Formation energies of crystals of space group P2/m that contain carbon

Calculated formation energies are given for 14 crystals of space group P2/m that contain carbon. The calculations were done with r2SCAN in VASP. Unlike the other columns, the mean atomic mass is taken from the formula. No calculation is needed for it.

```
crystal        formation energy (eV/atom)  mean atomic mass (u)
SrNb2C2                            -0.033                    59
CsKPtC2                            -0.202                    78
TaNbW2C4                           -0.243                    86
VWCN                               -0.534                    65
Ta8NbWC10                          -0.625                    92
TaNbC2                             -0.719                    74
Ti2NbMoC4                          -0.738                    42
HfTiTa4Nb4C10                      -0.803                    72
ZrTa2C3                            -0.859                    82
Ta6CN5                             -0.954                    97
V6CN5                              -1.093                    32
Nb6CN5                             -1.098                    53
Hf3CN2                             -1.780                    96
Zr6CN5                             -1.864                    52
```

The mean atomic mass and the formation energy are not related in any clear way here. Averaged over the 6 crystals that contain nitrogen, the formation energy is -1.220 eV/atom. Averaged over the others, it is -0.528 eV/atom. These results do not establish that all of the crystals can be made. Some exist only on paper.